### Density of states near the Fermi level and mean nearest-neighbour distance in a set of crystals that contain antimony

The table covers 18 crystals that contain antimony. Its columns give the density of states near the Fermi level and mean nearest-neighbour distance, computed with rev-vdW-DF2 in CP2K 2026.2. The mean atomic mass is not a calculated result. It follows directly from the formula.

```
crystal     structure  mean atomic mass (u)  DOS within 0.2 eV of the Fermi level (states/eV per atom)  mean nearest-neighbour distance (Å)
Al4Sb2AsN         R3m                  55.0                                                       0.17                                2.338
AlIn3Sb2N2       Cmm2                  80.4                                                       0.28                                2.252
TiGeSb         P4/nmm                  80.8                                                       0.47                                2.770
TaSbAs2F2       P-6m2                  81.8                                                       0.28                                2.619
Li2PtSb         F-43m                  82.7                                                       0.32                                2.762
ScSb        rock salt                  83.4                                                       0.18                                2.941
GaIn3Sb2P2        R3m                  90.0                                                       0.05                                2.608
ScTaSb2Cl2       P2/m                  90.1                                                       0.44                                2.644
GaIn2SbAs4        I-4                  90.1                                                       0.27                                2.612
GeSb2Se4         R-3m                  90.3                                                       0.26                                2.813
SrCu2Sb2       P4/nmm                  91.6                                                       0.32                                2.813
NaAg4Sb2         R-3m                  99.7                                                       0.31                                2.922
TaSbSe4         P-6m2                 103.1                                                       0.68                                2.737
SbAsTe2Se        Imm2                 106.2                                                       0.60                                2.969
Sb4PI            P4mm                 107.5                                                       0.51                                2.842
SrPd2Sb2       I4/mmm                 108.8                                                       0.39                                2.887
GeSb2Te4         R-3m                 118.1                                                       0.30                                3.050
WSb2           I4/mcm                 142.5                                                       0.74                                2.910
```

Of all the crystals here, GeSb2Te4 has the largest mean nearest-neighbour distance: 3.050 Å. At the other end sits AlIn3Sb2N2, with 2.252 Å. On the whole, a crystal with a higher mean atomic mass also has a larger mean nearest-neighbour distance. This is a tendency, not a law.

TaSbSe4 and ScSb break the pattern. With 103.1 u against 83.4 u, TaSbSe4 has the higher mean atomic mass. Its mean nearest-neighbour distance of 2.737 Å is smaller than the 2.941 Å of ScSb. The same happens with GaIn2SbAs4 and TiGeSb. Of the two, GaIn2SbAs4 has the higher mean atomic mass: 90.1 u as against 80.8 u. But the mean nearest-neighbour distance of GaIn2SbAs4 is smaller than that of TiGeSb, at 2.612 Å as against 2.770 Å.